The following table gives calculated values of formation energy and volume per atom for 9 crystals of space group I-4m2. The calculations were carried out in GPAW at the r2SCAN level.

```
crystal     formation energy (eV/atom)  volume per atom (Å³)
AlIn2Sb2As                     −0.2958                 30.76
Ga3Sb2As                       −0.2874                 26.70
GeSb2Se4                       −0.1434                 26.00
Ga3BiAs2                       −0.2627                 25.65
AlIn2As2N                      −0.2334                 21.76
In2GeS4                        −0.4904                 21.52
ZrBN2Cl                        −1.3634                 13.71
Zn2CdO3                        −1.4470                 13.10
Sc2AlInN4                      −1.2819                 11.06
```

A general tendency emerges from the data, in that a higher formation energy is usually found in crystals with a larger volume per atom. One pair that departs from this trend is AlIn2Sb2As and AlIn2As2N. Although the volume per atom of AlIn2Sb2As is larger (30.76 Å³ compared with 21.76 Å³), its formation energy of −0.2958 eV/atom is lower than the −0.2334 eV/atom found for AlIn2As2N. Splitting the table into the 3 crystals that contain antimony and the rest, we obtain mean volume per atom values of 27.82 Å³ and 17.80 Å³, respectively.